### Crystals that contain selenium, calculated maximum zone-centre phonon frequency without LO shift and band gap

The table lists maximum zone-centre phonon frequency without LO shift and band gap for 14 crystals that contain selenium, calculated with rVV10 in Quantum ESPRESSO. The mean atomic mass follows directly from the composition and was not calculated.

| crystal | max. phonon at Γ, no LO shift (cm⁻¹) | band gap (eV) | mean atomic mass (u) |
|---|---|---|---|
| Ge2SeS (Pmn2_1) | 287 | 1.0 | 64.1 |
| WSe2 (P6_3/mmc) | 291 | 0.9 | 113.9 |
| In4TeSeS2 (P3m1) | 247 | 0.0 | 91.2 |
| WMoSe4 (P-6m2) | 330 | 0.8 | 99.3 |
| W2Te3Se (P3m1) | 258 | 0.6 | 138.2 |
| Al4TeSeS2 (P3m1) | 447 | 0.7 | 47.3 |
| MoSe2 (P6_3/mmc) | 331 | 0.8 | 84.6 |
| Mo2Te3Se (P3m1) | 296 | 0.5 | 108.9 |
| SeC (P2_13) | 943 | 1.4 | 45.5 |
| PbSeO3 (P2_1/m) | 725 | 2.7 | 66.8 |
| Se2C (rutile) | 1237 | 1.9 | 56.7 |
| Pb2SeS (P4/nmm) | 179 | 0.4 | 131.4 |
| WMoTe2Se2 (P-6m2) | 281 | 0.6 | 115.5 |
| CrSe2 (P6_3/mmc) | 382 | 0.5 | 70.0 |

PbSeO3 has the largest band gap in the table, 2.7 eV, and In4TeSeS2 the smallest, 0.0 eV. The band gap and the maximum zone-centre phonon frequency without LO shift tend to rise together: a larger band gap mostly comes with a higher maximum zone-centre phonon frequency without LO shift. Compare Ge2SeS and CrSe2: the band gap is larger for Ge2SeS (1.0 eV, against 0.5 eV), but the maximum zone-centre phonon frequency without LO shift is lower (287 cm⁻¹, against 382 cm⁻¹). Among the 5 crystals that contain tellurium, the mean band gap is 0.5 eV. Among the others it is 1.2 eV. Down one group the band gap rises steadily, as the series CrSe2 0.5 eV, MoSe2 0.8 eV, WSe2 0.9 eV shows.